### Films that contain nickel: computed density of states near the Fermi level, maximum atomic spin moment and mean nearest-neighbour distance

For 7 films that contain nickel, the density of states near the Fermi level, maximum atomic spin moment and mean nearest-neighbour distance were computed with PBEsol in VASP 6.6.1. The table shows them.

```json
[
  {"crystal": "FeNi(001)", "crystal structure": "C2/m", "film": "4.3 Å", "DOS within 0.2 eV of the Fermi level (states/eV per atom)": 1.057, "max. spin moment of an atom (μB)": 2.87, "mean nearest-neighbour distance (Å)": 2.344},
  {"crystal": "FeNi2Pd2Pt(100)", "crystal structure": "C2", "film": "8.7 Å", "DOS within 0.2 eV of the Fermi level (states/eV per atom)": 1.145, "max. spin moment of an atom (μB)": 3.13, "mean nearest-neighbour distance (Å)": 2.525},
  {"crystal": "Co4NiPt2(100)", "crystal structure": "C2/m", "film": "12.7 Å", "DOS within 0.2 eV of the Fermi level (states/eV per atom)": 1.239, "max. spin moment of an atom (μB)": 1.91, "mean nearest-neighbour distance (Å)": 2.428},
  {"crystal": "MnNiSb(110)", "crystal structure": "half-Heusler", "film": "10.3 Å", "DOS within 0.2 eV of the Fermi level (states/eV per atom)": 0.344, "max. spin moment of an atom (μB)": 3.76, "mean nearest-neighbour distance (Å)": 2.472},
  {"crystal": "FeNi4(100)", "crystal structure": "C2/m", "film": "10.7 Å", "DOS within 0.2 eV of the Fermi level (states/eV per atom)": 1.308, "max. spin moment of an atom (μB)": 2.74, "mean nearest-neighbour distance (Å)": 2.409},
  {"crystal": "MnCoNiPd(110)", "crystal structure": "Pmm2", "film": "6.3 Å", "DOS within 0.2 eV of the Fermi level (states/eV per atom)": 0.955, "max. spin moment of an atom (μB)": 3.73, "mean nearest-neighbour distance (Å)": 2.442},
  {"crystal": "VNi2SiGe2(110)", "crystal structure": "–", "film": "8 Å, V at the surface", "DOS within 0.2 eV of the Fermi level (states/eV per atom)": 0.607, "max. spin moment of an atom (μB)": 1.59, "mean nearest-neighbour distance (Å)": 2.336}
]
```

As a tendency, a larger maximum atomic spin moment goes with a larger mean nearest-neighbour distance. An exception is FeNi(001): its maximum atomic spin moment is larger than that of Co4NiPt2(100) (2.87 μB against 1.91 μB), yet its mean nearest-neighbour distance is smaller (2.344 Å against 2.428 Å). FeNi2Pd2Pt(100) has the largest mean nearest-neighbour distance in the table (2.525 Å). The smallest mean nearest-neighbour distance belongs to VNi2SiGe2(110) (2.336 Å).